**Chlorine-doped crystals that contain oxygen: distance to the site's neighbours and change in volume per atom**

Calculations with LDA in the unnamed plane-wave code gave the distance to the site's neighbours and change in volume per atom of 6 chlorine-doped crystals that contain oxygen. The table below shows the results.

```
crystal     crystal structure                                                                 defect  mean distance to neighbours (Å)  change in volume (%)
ZnO                  wurtzite                                             Cl-doped, cell of 36 atoms                             2.35                 3.729
LaYO3                   P-3m1                                             Cl-doped, cell of 30 atoms                             2.59                 3.839
In2O3                    Pbcn                                             Cl-doped, cell of 40 atoms                             2.49                 3.521
Y2O3                     R-3c                                             Cl-doped, cell of 30 atoms                             2.68                 3.843
ZrTi2Pb3O9                 Cm                                             Cl-doped, cell of 30 atoms                             2.55                 3.662
La2O3                    C2/m  Cl-doped, −2.4% biaxial strain in the (10-10) plane, cell of 40 atoms                             2.72                 3.342
```

No clear link between the distance to the site's neighbours and the change in volume per atom appears in these data. Among these crystals, the change in volume per atom is largest for Cl-doped Y2O3 and smallest for Cl-doped La2O3. The values are 3.843 % and 3.342 %.